We worked through 10 point defects in crystals that contain oxygen in the unnamed code, computing the outward shift of the neighbours, defect formation energy and density of states near the Fermi level of each with r2SCAN, and the results went into the table below.

| crystal | crystal structure | defect | mean outward shift of neighbours (Å) | defect formation energy (eV) | DOS within 0.4 eV of the Fermi level (states/eV per atom) |
|---|---|---|---|---|---|
| Ti6NO2 | P-31m | O vacancy, cell of 26 atoms | 0.03 | 5.7 | 0.62 |
| Cu6SnO8 | Fm-3m | Sn-on-Cu antisite, cell of 30 atoms | 0.04 | -0.5 | 0.43 |
| IrWO4 | I4_1md | Ir-on-W antisite, cell of 24 atoms | 0.05 | 2.5 | 0.36 |
| IrWO5 | Amm2 | O vacancy (next to 2 Ir and 1 W), cell of 27 atoms | -0.16 | 2.6 | 0.28 |
| Ba3TiTa2O9 | P-3m1 | Ti-on-Ta antisite, cell of 45 atoms | 0.02 | -1.5 | 0.25 |
| Ti2NbWO8 | Cm | O vacancy (site 8 of 8), cell of 35 atoms | -0.68 | 4.8 | 0.24 |
| AuO | C2/c | O vacancy, cell of 31 atoms | -0.32 | 1.7 | 0.17 |
| MoO3 | ReO3 type | O vacancy, cell of 31 atoms | 0.10 | 1.8 | 0.15 |
| Ag5Pb2O6 | P-31m | Pb-on-Ag antisite (3-fold site), cell of 26 atoms | -0.08 | -0.4 | 0.15 |
| Ca3ZnCu2O6 | P2/m | Zn-on-Cu antisite, cell of 24 atoms | 0.03 | -0.8 | 0.13 |

The O vacancy in MoO3 stood out with the largest outward shift of the neighbours of the set, 0.10 Å, and the O vacancy in Ti2NbWO8 with the smallest outward shift of the neighbours, -0.68 Å. Put side by side, defect formation energy and outward shift of the neighbours showed no clear relation for these crystals. When we split the table, the 3 crystals that contain tungsten averaged an outward shift of the neighbours of -0.26 Å and the rest one of -0.03 Å. The defects were neutral, and their energies were for atoms exchanged with the pure elements.